### Calculated effective hole mass and Poisson's ratio of crystals of space group P4mm

Calculations with PBEsol in Quantum ESPRESSO provided the effective hole mass and Poisson's ratio of 8 crystals of space group P4mm, which are listed in the table below.

| crystal | hole mass (mₑ) | Poisson's ratio |
|---|---|---|
| ScAl2GaN4 | 0.30 | 0.2015 |
| BaTaNO2 | 0.50 | 0.2299 |
| Sr2H2BrCl | 0.79 | 0.2578 |
| PbTiO3 | 0.48 | 0.2590 |
| Na2Mg2CS | 0.94 | 0.2699 |
| CsKHCl | 1.07 | 0.2979 |
| CaNbNO2 | 0.61 | 0.3039 |
| Cs2LiAgCl4 | 1.61 | 0.3512 |

The table shows a tendency for the effective hole mass to be larger in crystals whose Poisson's ratio is higher. One counterexample is CaNbNO2, whose Poisson's ratio of 0.3039 is higher than that of Na2Mg2CS (0.2699). Its effective hole mass of 0.61 mₑ is nevertheless smaller than the 0.94 mₑ found for Na2Mg2CS. The mean Poisson's ratio is 0.3023 among the 3 crystals that contain chlorine and 0.2528 among the others. Among these crystals, Cs2LiAgCl4 has the highest Poisson's ratio, at 0.3512, and ScAl2GaN4 the lowest, at 0.2015.